This page gathers degree of spin polarisation near the Fermi level, maximum atomic spin moment and density of states near the Fermi level for 6 crystals that contain gadolinium. None of these numbers are measured. They come from r2SCAN calculations run in VASP.

\begin{tabular}{lrrrr}
\hline
crystal & structure & degree of spin polarisation (\%) & max. spin moment of an atom (μB) & DOS within 0.2 eV of the Fermi level (states/eV per atom) \\
\hline
GdN & rock salt & 99.95 & 6.795 & 0.0 \\
GdO & zinc blende & 77.89 & 6.989 & 0.4 \\
GdAs & rock salt & 76.90 & 6.787 & 0.1 \\
GdP & rock salt & 75.35 & 6.787 & 0.1 \\
GdS & zinc blende & 53.07 & 6.887 & 1.0 \\
GdPt3 & Cu3Au type & 0.68 & 6.793 & 0.6 \\
\hline
\end{tabular}

The density of states near the Fermi level ranges from 0.0 states/eV per atom for GdN up to 1.0 states/eV per atom for GdS. On the whole, a higher degree of spin polarisation near the Fermi level goes with a lower density of states near the Fermi level in this table. Expect some exceptions.

An example that breaks the pattern: GdO (degree of spin polarisation near the Fermi level 77.89 %, density of states near the Fermi level 0.4 states/eV per atom) and GdP (degree of spin polarisation near the Fermi level 75.35 %, density of states near the Fermi level 0.1 states/eV per atom). Although the degree of spin polarisation near the Fermi level of GdO is higher, its density of states near the Fermi level is higher. Taking only the 3 crystals that have the rock-salt structure, the mean density of states near the Fermi level comes to 0.1 states/eV per atom. The rest of the table gives 0.7 states/eV per atom.